## Calculated gap between filled and empty levels and defect formation energy of point defects in crystals that contain zirconium

Calculations with PBEsol in VASP were performed for 10 point defects in crystals that contain zirconium, and the resulting gap between filled and empty levels and defect formation energy are collected in the table below.

| crystal | crystal structure | defect | gap between filled and empty levels (eV) | defect formation energy (eV) |
|---|---|---|---|---|
| ZrPtSi | half-Heusler | Li interstitial, cell of 25 atoms | 0.00 | 0.56 |
| Zr2NiPtSn2 | R3m | Ni interstitial, cell of 25 atoms | 0.00 | 0.58 |
| ZrO2 | P2_1/c | O vacancy (3-fold site), cell of 23 atoms | 0.53 | 0.96 |
| ZrSiTe | P4/nmm | B interstitial, cell of 25 atoms | 0.00 | 2.17 |
| Zr2HfTiO8 | I-4 | Ti-on-Zr antisite (8-fold site), cell of 24 atoms | 2.39 | 2.27 |
| Ba2ZrSnO6 | I4/m | O vacancy (site 2 of 2), cell of 29 atoms | 2.47 | 4.56 |
| ZrTi2Pb3O9 | P4mm | O vacancy (site 2 of 6), cell of 29 atoms | 0.00 | 5.10 |
| Ba3Zr2O7 | I4/mmm | O vacancy (site 1 of 3), cell of 23 atoms | 0.02 | 6.60 |
| ZrHfTiGeO8 | I-4 | Ge vacancy, cell of 59 atoms | 0.36 | 11.46 |
| ZrTi3O8 | Cmmm | Ti vacancy (site 2 of 2), cell of 23 atoms | 0.00 | 15.22 |

No consistent connection is found between the gap between filled and empty levels and the defect formation energy of the crystals listed.